**Computed values for crystals of the NiAs type: refractive indices at 589 nm with excitons**

Using HSE06+BSE as implemented in VASP, the refractive indices at 589 nm with excitons were computed for 6 crystals of the NiAs type. The table summarizes these values. The atomic positions and cell shapes were optimized in advance with another method, r2SCAN. While the other quantities were calculated, the mean atomic mass is obtained simply from the formula.

```
crystal  mean atomic mass (u)  refractive index at 589 nm, with excitons
MgO                        20                                        1.8
AlN                        20                                        2.4
MgS                        28                                        2.5
GaN                        42                                        2.9
MgSe                       52                                        2.8
MgTe                       76                                        3.5
```

The refractive index at 589 nm with excitons ranges from 1.8 for MgO to 3.5 for MgTe. In general, the mean atomic mass is higher where the refractive index at 589 nm with excitons is higher, with some exceptions.

Not every pair follows this rule. With 2.9 against 2.8, GaN has a higher refractive index at 589 nm with excitons than MgSe, but its mean atomic mass is lower: 42 u compared with 52 u. The refractive index at 589 nm with excitons increases steadily along the series MgO 1.8, MgS 2.5, MgSe 2.8, MgTe 3.5, in which one element is replaced by the next one down its group.